Computed volume per atom and effective electron mass of crystals that contain titanium

We run SIESTA with WC on 7 crystals that contain titanium and report their calculated volume per atom and effective electron mass in the table.

```
crystal	structure	volume per atom (Å³)	electron mass (mₑ)
TiSiO4	I4_1md	9.14	1.821
TiSiO4	Cmmm	9.17	0.801
ZrTi2SnO8	I-4	10.78	1.105
ZrHfTiGeO8	Pmmm	11.31	0.387
NaLuTi2O6	Amm2	11.42	1.447
ZrTi2SnO8	Imm2	11.54	0.665
Ca2TiPbO6	Fm-3m	13.10	0.368
```

At 13.10 Å³, the volume per atom of Ca2TiPbO6 exceeds that of every other crystal here, and at 9.14 Å³, the volume per atom of TiSiO4 (I4_1md) falls below all the rest. A larger effective electron mass tends to go with a smaller volume per atom in this set. An exception is NaLuTi2O6, whose effective electron mass of 1.447 mₑ is larger than that of TiSiO4 (Cmmm) (0.801 mₑ), while its volume per atom, 11.42 Å³, is larger than that of TiSiO4 (Cmmm), 9.17 Å³.